For 10 crystals that contain magnesium we compute the elastic constant C44, mean nearest-neighbour distance, maximum zone-centre phonon frequency without LO shift and Debye temperature with PET-OMat-S, using UPET, and collect the results in the table below.

```
crystal	structure	C44 (GPa)	mean nearest-neighbour distance (Å)	max. phonon at Γ, no LO shift (cm⁻¹)	elastic Debye temperature (K)
Mg2HgSe2S	I-4m2	23.8	2.562	302.3	214.18
MgGeN2	I-42d	132.0	1.942	708.5	625.07
CaMg2AsP	P3m1	40.6	2.706	298.3	422.93
MgMn3Te4	P-43m	16.4	2.769	234.9	169.30
Mg2Ge	antifluorite	35.4	2.776	249.1	408.99
MgHf2IN3	P4/mmm	30.9	2.293	683.5	352.35
GdMgIr4	F-43m	78.9	2.797	233.0	225.34
Mg2Zn5Te6S	R3m	14.7	2.637	292.7	207.05
LiMgSb	half-Heusler	29.7	2.754	393.1	264.14
BaSrMg4	P6_3mc	7.7	3.407	211.6	183.44
```

Among these crystals, MgGeN2 has the highest Debye temperature, 625.07 K, and MgMn3Te4 the lowest, 169.30 K. Crystals with a higher elastic constant C44 mostly have a higher Debye temperature as well. GdMgIr4 and Mg2Ge depart from the trend. With an elastic constant C44 of 78.9 GPa, GdMgIr4 exceeds Mg2Ge (35.4 GPa), yet the Debye temperature of GdMgIr4, 225.34 K, is lower than that of Mg2Ge, 408.99 K.